# Table of maximum atomic spin moments for crystals that contain nickel

The table lists the maximum atomic spin moments of 12 crystals that contain nickel, which we calculate with r2SCAN+rVV10 in the unnamed code. We relax the crystal structures with PBEsol before these calculations. We take the mean atomic mass from the formula, not from the calculations.

```
crystal,structure,max. spin moment of an atom (μB),mean atomic mass (u)
Ni2Cu2N,P4/mmm,0.530,51.7
NiPd,P4/mmm,0.949,82.6
VNiSbO6,Cc,1.585,36.4
Li2NiCl4,Cmmm,1.591,30.6
Co10NiPd5,Pm,2.103,73.8
FeNi,P4/mmm,2.881,57.3
FeNi2,I4/mmm,2.908,57.7
Fe7Co4Ni3,P4/mmm,3.050,57.3
MnFe4Ni5,P2/m,3.343,57.2
Mn3Ni2Si,Fd-3m,3.579,51.7
MnNiC2O6,R-3,4.208,23.4
GdNi5,P6/mmm,6.940,75.1
```

Ni2Cu2N gives the smallest maximum atomic spin moment we find in this table, 0.530 μB, while GdNi5 gives the largest maximum atomic spin moment, 6.940 μB. For these crystals, the mean atomic mass tells us little about the maximum atomic spin moment: the two show no clear relation. A close match in mean atomic mass (73.8 u for Co10NiPd5, 75.1 u for GdNi5) does not carry over to the maximum atomic spin moment, which is 2.103 μB for Co10NiPd5 and 6.940 μB for GdNi5.